Here are the density and mean nearest-neighbour distance I calculated for 9 crystals that contain indium, using PET-OMAD-S as implemented in UPET. The mean atomic mass in the table is not a result of the calculations but follows directly from the formula.

```
crystal,density (g/cm³),mean atomic mass (u),mean nearest-neighbour distance (Å)
Ca2InN (Cmcm),4.1,52.25,2.490
Al5InSb6 (Pm),4.5,81.69,2.672
AlGaInBiSb4 (Ama2),5.6,113.44,2.739
InFePN (Pmm2),5.9,53.91,2.008
Y6ScInN8 (P2/m),6.1,50.33,2.370
Ga3InN4 (P3m1),6.4,47.50,1.965
In4AsN3 (Amm2),6.5,72.03,2.230
InAg (P-3m1),9.0,111.34,2.877
In2AgAuSn (Amm2),10.1,130.64,2.973
```

The mean nearest-neighbour distance and the mean atomic mass broadly go together here, so that a larger mean nearest-neighbour distance usually comes with a higher mean atomic mass. An example that does not follow the pattern is Ca2InN, whose mean nearest-neighbour distance of 2.490 Å exceeds the 2.230 Å of In4AsN3, while the mean atomic mass of Ca2InN (52.25 u) is lower than that of In4AsN3 (72.03 u). Y6ScInN8 and InFePN go against it too, since Y6ScInN8 has the larger mean nearest-neighbour distance (2.370 Å against 2.008 Å) and yet its mean atomic mass is lower than that of InFePN (50.33 u against 53.91 u).